For 7 films that contain lead, the electron affinity, ionisation energy and mean nearest-neighbour distance were calculated with PBE. The calculations were run in the unnamed plane-wave code, and the results are collected in the table.

| crystal | crystal structure | film | electron affinity (eV) | ionisation energy (eV) | mean nearest-neighbour distance (Å) |
|---|---|---|---|---|---|
| K2SiPbTe4(010) | C2/m | 8.4 Å | 3.22 | 4.5 | 2.8826 |
| CdPbSeS(11-20) | R3m | 4.2 Å | 3.37 | 5.3 | 2.5565 |
| SnPbSe2(11-20) | R-3m | 13.0 Å | 3.82 | 4.6 | 2.8357 |
| Pb4TeSeS2(11-20) | R3m | 6.6 Å | 3.89 | 4.6 | 2.7600 |
| SiGe2Pb(100) | Pmn2_1 | 4.2 Å | 3.94 | 4.3 | 2.5548 |
| GePb4C3(11-20) | P3m1 | 3.9 Å | 4.04 | 4.7 | 2.2667 |
| Sn3PbO8(010) | Cmmm | 6.9 Å | 7.00 | 7.6 | 2.0517 |

- Among the listed crystals, the mean nearest-neighbour distance is largest for K2SiPbTe4(010), at 2.8826 Å, and smallest for Sn3PbO8(010), at 2.0517 Å.
- In general, the electron affinity is smaller where the mean nearest-neighbour distance is larger.
- An exception is found for SnPbSe2(11-20) and CdPbSeS(11-20): the mean nearest-neighbour distance of SnPbSe2(11-20) is larger (2.8357 Å against 2.5565 Å), yet its electron affinity is larger (3.82 eV against 3.37 eV).